**Calculated Poisson's ratio and Grüneisen parameter of crystals of space group C2/m that contain antimony**

Using UPET at the PET-OMAD-S level, we obtain the Poisson's ratio and Grüneisen parameter of 6 crystals of space group C2/m that contain antimony, listed in the table. Unlike the other columns, the mean atomic mass results from the formula alone.

<table>
<tr><th>crystal</th><th>mean atomic mass (u)</th><th>Poisson's ratio</th><th>Grüneisen parameter at 300 K</th></tr>
<tr><td>TaSb2</td><td>141.49</td><td>0.2264</td><td>1.40</td></tr>
<tr><td>NbSb2</td><td>112.14</td><td>0.2324</td><td>1.31</td></tr>
<tr><td>BaSrMg4Sb4</td><td>80.92</td><td>0.2345</td><td>1.28</td></tr>
<tr><td>BaMg2SbAs</td><td>76.52</td><td>0.2268</td><td>1.34</td></tr>
<tr><td>SrCaMg4Sb4</td><td>71.20</td><td>0.2382</td><td>1.30</td></tr>
<tr><td>Mg3Sb2</td><td>63.29</td><td>0.3128</td><td>1.49</td></tr>
</table>

Sorting by Poisson's ratio, we find that the mean atomic mass mostly falls as the Poisson's ratio rises. A comparison of NbSb2 and BaMg2SbAs runs against this tendency. NbSb2 has the higher Poisson's ratio of the two (0.2324 against 0.2268), while its mean atomic mass (112.14 u) is higher than that of BaMg2SbAs (76.52 u). Mg3Sb2 has the highest Poisson's ratio in the table (0.3128), and TaSb2 has the lowest Poisson's ratio (0.2264).